## Results for films that contain zinc: mean nearest-neighbour distance and band gap

The table below contains 6 films that contain zinc, together with their mean nearest-neighbour distance and band gap as calculated in the unnamed code with PBE.

```
crystal         crystal structure   film  mean nearest-neighbour distance (Å)  band gap (eV)
Zn2Cu5(11-20)                R-3m  5.3 Å                               2.4931           0.00
Mg3ZnO4(11-20)               R-3m  4.5 Å                               2.0511           0.62
ZnSiN2(11-20)                P3m1  7.7 Å                               1.7735           1.06
ZnCdHgTe3(010)               Imm2  9.2 Å                               2.7313           1.07
MgZnSeS(11-20)               P3m1  8.1 Å                               2.3832           2.59
Zn2SeS(11-20)                P3m1  4.0 Å                               2.3138           2.76
```

Knowing the band gap of a crystal in this table gives no clear indication of its mean nearest-neighbour distance.